For 17 crystals of three elements, the table gives the Young's modulus and maximum zone-centre phonon frequency without LO shift as obtained from MACE-MPA-0 calculations carried out with MACE.

```
crystal    structure  Young's modulus (GPa)  max. phonon at Γ, no LO shift (cm⁻¹)
Cr4BC           I422                 520.06                                633.00
NbVC          P4/nmm                 373.05                                604.10
Zr3Hf4N7        R-3m                 331.59                                469.63
Zr4Ti3N7        C2/m                 326.34                                517.49
ZrVN2          P-6m2                 296.04                                552.06
Ti5SiC6         P31m                 214.42                                614.10
AlInO3          C2/m                 168.90                                741.06
VNi3Si4           Pm                 155.87                                334.84
LiMgPt4          P-6                 137.10                                349.67
Co2PtSi6       P-3m1                 133.94                                381.66
MgZn3O4         P3m1                 113.10                                544.20
Si3Ge2Sn        P3m1                  83.32                                371.12
Ag3Ir3Sb2       P4mm                  79.17                                152.32
Ca3GeSe4        Pmmm                  78.74                                219.59
GaIn3S6           R3                  58.25                                316.60
Mn5CdSe6        C2/m                  55.67                                179.97
Zn2CdTe3      Cmc2_1                  46.97                                166.35
```

On the whole, the maximum zone-centre phonon frequency without LO shift is higher where the Young's modulus is higher. Zr3Hf4N7 and AlInO3 show that the rule can fail. The Young's modulus is higher for Zr3Hf4N7 (331.59 GPa) than for AlInO3 (168.90 GPa), whereas the maximum zone-centre phonon frequency without LO shift is lower for Zr3Hf4N7 (469.63 cm⁻¹) than for AlInO3 (741.06 cm⁻¹). The maximum zone-centre phonon frequency without LO shift ranges from 152.32 cm⁻¹ for Ag3Ir3Sb2 to 741.06 cm⁻¹ for AlInO3.